### Table of crystals of four elements with their densities of states near the Fermi level

For 14 crystals of four elements, the table gives the densities of states near the Fermi level that PBE calculations in CP2K 2026.2 yield. The crystal structures come from an earlier relaxation with PBEsol. Unlike the other columns, the mean atomic mass comes from the formula alone, not from the calculations.

<table>
<tr><th>crystal</th><th>structure</th><th>DOS within 0.2 eV of the Fermi level (states/eV per atom)</th><th>mean atomic mass (u)</th></tr>
<tr><td>TiCoCuAg</td><td>P4mm</td><td>0.894</td><td>69.55</td></tr>
<tr><td>Lu6ZnInC2</td><td>P4/mmm</td><td>0.679</td><td>125.40</td></tr>
<tr><td>Hf2Mo2CN</td><td>Cmmm</td><td>0.595</td><td>95.82</td></tr>
<tr><td>Al6CoNiRu</td><td>Imm2</td><td>0.555</td><td>42.29</td></tr>
<tr><td>HfTi2NbSi4</td><td>Pmmm</td><td>0.549</td><td>59.93</td></tr>
<tr><td>Ti2VMo2N5</td><td>R3m</td><td>0.530</td><td>40.86</td></tr>
<tr><td>RhWS2O2</td><td>Cmmm</td><td>0.520</td><td>63.81</td></tr>
<tr><td>SrCaNi4As4</td><td>C2/m</td><td>0.510</td><td>66.22</td></tr>
<tr><td>NiAu2PdSn4</td><td>P-3m1</td><td>0.416</td><td>129.24</td></tr>
<tr><td>BaPd2TeC</td><td>P4mm</td><td>0.401</td><td>97.96</td></tr>
<tr><td>Sn4BS2N</td><td>P-3m1</td><td>0.361</td><td>70.47</td></tr>
<tr><td>BaNb2PbO6</td><td>P4/mmm</td><td>0.288</td><td>62.63</td></tr>
<tr><td>KCrBiO3</td><td>Imm2</td><td>0.264</td><td>58.01</td></tr>
<tr><td>BaSrCuO3</td><td>Imm2</td><td>0.117</td><td>56.08</td></tr>
</table>

Across the table, the density of states near the Fermi level and the mean atomic mass vary without any evident connection. The density of states near the Fermi level ranges from 0.117 states/eV per atom for BaSrCuO3 to 0.894 states/eV per atom for TiCoCuAg. Crystals that contain barium, 3 in this table, reach a mean density of states near the Fermi level of 0.269 states/eV per atom, while the others average 0.534 states/eV per atom.